Below are the gap between filled and empty levels and defect formation energy of 8 point defects in crystals that contain aluminium. Each value comes from a PBE calculation carried out in Quantum ESPRESSO 7.5.

| crystal | crystal structure | defect | gap between filled and empty levels (eV) | defect formation energy (eV) |
|---|---|---|---|---|
| InAlN2 | P3m1 | Cu interstitial, cell of 37 atoms | 0.00 | 3.84 |
| AlGa3As3P | Amm2 | As interstitial, cell of 33 atoms | 0.00 | 3.23 |
| AlGa3Sb2As2 | Pmm2 | As vacancy (next to 2 Al and 2 Ga), cell of 31 atoms | 0.00 | 3.04 |
| AlGaIn2P4 | R3m | P-on-Ga antisite, cell of 32 atoms | 0.00 | 2.32 |
| AlGaIn2N4 | Pm | N vacancy (next to 1 Al), cell of 31 atoms | 0.00 | 1.99 |
| Sc4AlN5 | C2/m | Al-on-Sc antisite (site 1 of 2), cell of 30 atoms | 0.45 | 1.97 |
| AlGaPN | R3m | P vacancy, cell of 27 atoms | 0.00 | 1.69 |
| AlGaIn2O6 | P-6m2 | Al interstitial, cell of 31 atoms | 0.00 | 1.39 |

In this table, the defect formation energy and the gap between filled and empty levels show no clear relation to each other. The highest defect formation energy belongs to the Cu interstitial in InAlN2 (3.84 eV) and the lowest to the Al interstitial in AlGaIn2O6 (1.39 eV). The defects are neutral, and their energies refer to atoms exchanged with the pure elements.